## Point defects in crystals that contain silicon, maximum atomic spin moment and maximum gap near the Fermi level

Values for maximum atomic spin moment and maximum gap near the Fermi level of 9 point defects in crystals that contain silicon come from PBE calculations run in GPAW 26.7.0. The crystal structures used here were relaxed with r2SCAN first.

| crystal | crystal structure | defect | max. spin moment of an atom (μB) | max. gap near the Fermi level (eV) |
|---|---|---|---|---|
| Si5SnC6 | C2 | C interstitial, cell of 37 atoms | 0.26 | 1.002 |
| SiGeO4 | C2 | 12.5% Al | 0.15 | 4.098 |
| SiO2 | C2 | 4.17% N | 0.28 | 4.160 |
| Si2GeO6 | C2 | Ge vacancy, cell of 35 atoms | 0.55 | 3.428 |
| Hf2SiGeO8 | I-4 | Ta-doped, cell of 24 atoms | 0.71 | 3.258 |
| Si3Ge3N8 | R3 | Sb-doped, cell of 28 atoms | 0.16 | 1.334 |
| MgSiO3 | R3c | Si vacancy, cell of 39 atoms | 0.33 | 5.397 |
| Si5GeN8 | Pm | 20% Ga | 0.17 | 3.488 |
| Si2GeN4 | Pm | Sb-doped, cell of 28 atoms | 0.17 | 1.649 |

Here the maximum atomic spin moment and the maximum gap near the Fermi level look unrelated. Ta-doped Hf2SiGeO8 has the largest maximum atomic spin moment (0.71 μB), SiGeO4 with 12.5% Al the smallest (0.15 μB).